## Calculated density of states near the Fermi level and mean nearest-neighbour distance for crystals of space group P4mm

This table holds calculated density of states near the Fermi level and mean nearest-neighbour distance for 10 crystals of space group P4mm. The method was PBE, run in SIESTA.

| crystal | DOS within 0.2 eV of the Fermi level (states/eV per atom) | mean nearest-neighbour distance (Å) |
|---|---|---|
| NiPtSi2 | 0.272 | 2.3834 |
| Zr2TaWN2 | 0.870 | 2.2523 |
| NbCr2WN2 | 0.383 | 2.0702 |
| Hf2TaWN2 | 0.863 | 2.2692 |
| TaWMo2N2 | 0.360 | 2.1748 |
| Al2CuRh | 0.432 | 2.5400 |
| Ti2TaWN2 | 0.852 | 2.1815 |
| TaAlCoIr | 0.645 | 2.5729 |
| Zr2HfTiN4 | 0.377 | 2.1995 |
| CsLa2AsC | 0.302 | 2.8705 |

Of all the crystals here, CsLa2AsC has the largest mean nearest-neighbour distance: 2.8705 Å. At the other end sits NbCr2WN2, with 2.0702 Å. Sorting by mean nearest-neighbour distance does not sort by density of states near the Fermi level. In this set they seem unrelated.

Down one group of the periodic table the mean nearest-neighbour distance climbs step by step: Ti2TaWN2 2.1815 Å, Zr2TaWN2 2.2523 Å, Hf2TaWN2 2.2692 Å. With 2.1815 Å and 2.1995 Å, Ti2TaWN2 and Zr2HfTiN4 are nearly level in mean nearest-neighbour distance. In density of states near the Fermi level they differ clearly: 0.852 states/eV per atom against 0.377 states/eV per atom.